Computed maximum shift of a host atom and outward shift of the neighbours of selected gallium vacancies in crystals that contain nitrogen

The table lists the maximum shift of a host atom and outward shift of the neighbours of 8 gallium vacancies in crystals that contain nitrogen, calculated with PET-OMat-S in UPET.

| crystal | crystal structure | defect | max. shift of a host atom (Å) | mean outward shift of neighbours (Å) |
|---|---|---|---|---|
| Al2GaInN4 | P-42m | Ga vacancy, cell of 31 atoms | 0.302 | 0.286 |
| Ga5InN6 | P3m1 | Ga vacancy (site 5 of 5), cell of 35 atoms | 0.310 | 0.274 |
| Ga2PN | P3m1 | Ga vacancy (next to 4 N), cell of 31 atoms | 0.299 | 0.262 |
| Ga2InN3 | P3m1 | Ga vacancy (site 2 of 2), cell of 23 atoms | 0.260 | 0.258 |
| AlGaInN3 | Cm | Ga vacancy (site 2 of 2), cell of 35 atoms | 0.269 | 0.215 |
| Sc2GaInN4 | Cmmm | Ga vacancy, cell of 31 atoms | 0.215 | 0.176 |
| AlGa2In2N5 | R3m | Ga vacancy (site 2 of 2), cell of 39 atoms | 0.132 | 0.125 |
| YScGaN3 | P3m1 | Ga vacancy, −3% biaxial strain in the (0001) plane, cell of 23 atoms | 0.127 | 0.110 |

The maximum shift of a host atom and the outward shift of the neighbours tend to rise together: a larger maximum shift of a host atom usually goes with a larger outward shift of the neighbours. The Ga vacancy in Ga5InN6 and the Ga vacancy in Al2GaInN4 break the pattern. The maximum shift of a host atom is 0.310 Å for the Ga vacancy in Ga5InN6 and 0.302 Å for the Ga vacancy in Al2GaInN4, yet the outward shift of the neighbours of the Ga vacancy in Ga5InN6, 0.274 Å, is smaller than the 0.286 Å of the Ga vacancy in Al2GaInN4. The maximum shift of a host atom of the Ga vacancy in Ga5InN6, 0.310 Å, is the largest value in the table, and that of the Ga vacancy in YScGaN3, 0.127 Å, is the smallest.